Below are 8 films with (100) faces with their electron affinity, band gap and ionisation energy, calculated with WC using GPAW. The structures come from an earlier relaxation with r2SCAN.

```
crystal	crystal structure	film	electron affinity (eV)	band gap (eV)	ionisation energy (eV)
Zn4TeSe2S(100)	I-42m	8.5 Å	3.961	0.596	4.6
Al4InSb4P(100)	I-4	19.2 Å	4.194	0.659	4.9
Ag2S3(100)	Fdd2	6.0 Å	4.685	0.836	5.5
Ga3In2Sb5(100)	Imm2	4.4 Å	3.669	1.067	4.7
Ga5Sb3As2(100)	Imm2	4.2 Å	3.686	1.220	4.9
TiO2(100)	rutile	11.5 Å	5.533	2.067	7.6
TiWO5(100)	Pmn2_1	3.8 Å	4.297	2.559	6.9
BaH2(100)	Pnma	16.6 Å	2.106	2.617	4.7
```

On the whole, the ionisation energy and the electron affinity rise together, though not in every case. Ga3In2Sb5(100) and Zn4TeSe2S(100) go against this. Ga3In2Sb5(100) has the higher ionisation energy (4.7 eV against 4.6 eV), yet its electron affinity is smaller (3.669 eV against 3.961 eV). By ionisation energy, TiO2(100) comes out on top with 7.6 eV and Zn4TeSe2S(100) at the bottom with 4.6 eV.